## C-axis Drude plasma energy, volume per atom, elastic constant C12 and c-axis product of resistivity and mean free path in crystals of space group I4mm that contain nitrogen, computed values

The table lists 6 crystals of space group I4mm that contain nitrogen. For each one it gives the c-axis Drude plasma energy, volume per atom, elastic constant C12 and c-axis product of resistivity and mean free path. All values were calculated with PBEsol in VASP.

\begin{tabular}{lrrrr}
\hline
crystal & c-axis Drude plasma energy (eV) & volume per atom (Å³) & C12 (GPa) & c-axis product of resistivity and mean free path (×10⁻¹⁶ Ω m²) \\
\hline
Ti2NbCN2 & 4.2 & 9.937 & 228 & 16.660 \\
Ti2NbC2N & 5.8 & 10.127 & 191 & 8.578 \\
HfTi2C2N & 5.3 & 10.561 & 157 & 11.934 \\
Hf2NbCN2 & 3.8 & 11.326 & 256 & 21.461 \\
Zr2NbCN2 & 4.0 & 11.642 & 237 & 19.807 \\
ZrHf2CN2 & 5.4 & 11.791 & 196 & 14.771 \\
\hline
\end{tabular}

The elastic constant C12 spans from 157 GPa for HfTi2C2N to 256 GPa for Hf2NbCN2. As a rule, a higher elastic constant C12 comes with a larger c-axis product of resistivity and mean free path. There may be exceptions. Compare Ti2NbC2N (elastic constant C12 191 GPa, c-axis product of resistivity and mean free path 8.578 ×10⁻¹⁶ Ω m²) with HfTi2C2N (elastic constant C12 157 GPa, c-axis product of resistivity and mean free path 11.934 ×10⁻¹⁶ Ω m²). Ti2NbC2N has the higher elastic constant C12, yet the smaller c-axis product of resistivity and mean free path. The mean elastic constant C12 is 192 GPa for the 3 crystals that contain titanium. It is 230 GPa for the remaining crystals.